Calculated density and minimum direct gap of crystals of space group Pmm2

Calculations with rev-vdW-DF2 in Quantum ESPRESSO 7.5 provide the density and minimum direct gap of the 8 crystals of space group Pmm2 shown in the table below.

```
crystal    density (g/cm³)  minimum direct gap (eV)
Sn4Se3S                5.8                      0.4
GaBN2                  4.0                      2.2
WMo3S8                 5.6                      1.5
GaB3As2N2              4.2                      1.0
WMo3Se8                7.4                      1.1
Ga2B2PN3               3.6                      1.5
Al3B5P8                2.2                      1.0
W3MoSe8                8.6                      1.1
```

Of the crystals listed, W3MoSe8 has the highest density, at 8.6 g/cm³, and Al3B5P8 the lowest density, at 2.2 g/cm³. The table offers no clear connection between the minimum direct gap of a crystal and its density. Separating out the 4 crystals that contain boron gives a mean density of 3.5 g/cm³ for this group and 6.8 g/cm³ for the others.